This table holds 11 crystals that contain potassium. The mean nearest-neighbour distance, density and minimum direct gap shown for each were calculated with r2SCAN in VASP.

```
crystal     structure  mean nearest-neighbour distance (Å)  density (g/cm³)  minimum direct gap (eV)
KHf2BiO6         Pmm2                                2.139            8.320                    3.867
K2WSnO6         Fm-3m                                2.119            6.228                    3.385
K3NaW2O6          P-3                                2.092            4.104                    2.522
K2Sb4S7          C2/c                                2.565            3.605                    1.958
K2GeF6          P-3m1                                2.037            3.506                    7.066
KZnP         P6_3/mmc                                2.715            3.102                    1.353
RbKLiInCl6      F-43m                                2.729            2.951                    3.624
KAlO2           Fd-3m                                2.123            2.564                    3.728
K3InCl6         Fm-3m                                2.814            2.322                    4.396
KCl         CsCl type                                3.263            2.314                    6.036
K5NaS3          P-62m                                2.959            1.782                    1.888
```

I find no clear connection between minimum direct gap and mean nearest-neighbour distance among these crystals. No crystal in the table has a minimum direct gap above that of K2GeF6 (7.066 eV) or below that of KZnP (1.353 eV).